**On the maximum shift of a host atom, defect formation energy and outward shift of the neighbours of point defects in crystals that contain lanthanum**

Calculated values of the maximum shift of a host atom, defect formation energy and outward shift of the neighbours are given below for 13 point defects in crystals that contain lanthanum. They were obtained with SevenNet-l3i5, using SevenNet 0.13.0.

| crystal | crystal structure | defect | max. shift of a host atom (Å) | defect formation energy (eV) | mean outward shift of neighbours (Å) |
|---|---|---|---|---|---|
| La4InGe4Sn | P4/m | Sn-on-Ge antisite, cell of 30 atoms | 0.097 | 0.3 | 0.083 |
| LaScTa2O8 | Cm | O vacancy (site 4 of 8), cell of 23 atoms | 0.247 | 5.9 | 0.164 |
| LaGaSe2O | Pca2_1 | O vacancy, cell of 39 atoms | 0.220 | 4.4 | 0.207 |
| La5YO9 | P3m1 | La vacancy (site 3 of 5), cell of 44 atoms | 1.078 | 11.8 | 0.379 |
| La2Ti2O7 | Cmc2_1 | O vacancy (site 1 of 7), cell of 43 atoms | 0.821 | 4.9 | -0.025 |
| LaSc2S4I | P4/mmm | Sc vacancy, cell of 31 atoms | 0.232 | 5.9 | 0.185 |
| LaNbO4 | I4_1/a | O vacancy, cell of 23 atoms | 0.191 | 6.1 | 0.001 |
| La2Al2I | P6_3/mmc | I vacancy, cell of 29 atoms | 0.050 | 2.9 | 0.042 |
| La3YO6 | P3m1 | La vacancy (site 1 of 3), cell of 39 atoms | 1.250 | 11.6 | 0.399 |
| LaBr3 | P6_3/m | Br vacancy, cell of 23 atoms | 0.296 | 2.4 | -0.030 |
| LaGa3Pd2 | P6/mmm | Pd-on-Ga antisite, cell of 36 atoms | 0.144 | -0.3 | 0.014 |
| LaOs4As12 | Im-3 | As-on-Os antisite, cell of 34 atoms | 0.149 | 1.6 | 0.143 |
| La2O3 | P-3m1 | O vacancy (4-fold site), cell of 29 atoms | 0.202 | 0.6 | 0.047 |

Among the crystals listed, the La vacancy in La5YO9 has the highest defect formation energy, at 11.8 eV, whereas the lowest defect formation energy, -0.3 eV, belongs to the Pd-on-Ga antisite in LaGa3Pd2. As a rule, though not without exceptions, the crystals with the higher defect formation energies are also those with the larger maximum shifts of a host atom. An exception is provided by the O vacancy in LaNbO4 and the Br vacancy in LaBr3. The defect formation energy is higher for the O vacancy in LaNbO4, at 6.1 eV compared with 2.4 eV, yet the maximum shift of a host atom of the O vacancy in LaNbO4 is smaller, at 0.191 Å compared with 0.296 Å. A further exception is provided by the I vacancy in La2Al2I and the O vacancy in La2O3. The higher defect formation energy is found for the I vacancy in La2Al2I (2.9 eV against 0.6 eV), yet its maximum shift of a host atom of 0.050 Å is smaller than the 0.202 Å obtained for the O vacancy in La2O3. All defects are taken to be neutral. Their energies are given for atoms exchanged with the pure elements.